### Calculated mean nearest-neighbour distance, layer spacing and interlayer binding energy of sheets that contain selenium

The table lists the mean nearest-neighbour distance, layer spacing and interlayer binding energy of 7 sheets that contain selenium. All values were calculated with PET-MAD-S 1.6+D3(BJ) in UPET 0.3.1.

```
crystal                             form  mean nearest-neighbour distance (Å)  layer spacing (Å)  binding energy of the two layers (J/m²)
Ga2TeSe    turned 180°, Se over a hollow                                 2.50             8.1987                                     0.28
SbAsTeSe2           parallel, Se over Se                                 2.77            10.4936                                     0.20
GaInSe2          turned 180°, Se over Se                                 2.56             8.9210                                     0.16
WTeSe               parallel, Te over Se                                 2.60             7.3689                                     0.30
MoTeSe              parallel, Se over Te                                 2.60             7.2846                                     0.29
InSe             turned 180°, Se over Se                                 2.64             9.1909                                     0.16
GaInSeS              parallel, S over Se                                 2.49             8.7401                                     0.17
```

Where the layer spacing is larger, the interlayer binding energy is mostly lower. SbAsTeSe2 and GaInSe2 break the tendency. With 10.4936 Å, the layer spacing of SbAsTeSe2 is larger than the 8.9210 Å of GaInSe2. Its interlayer binding energy, 0.20 J/m², is higher than the 0.16 J/m² of GaInSe2. The layer spacing is largest for SbAsTeSe2 and smallest for MoTeSe. The values are 10.4936 Å and 7.2846 Å.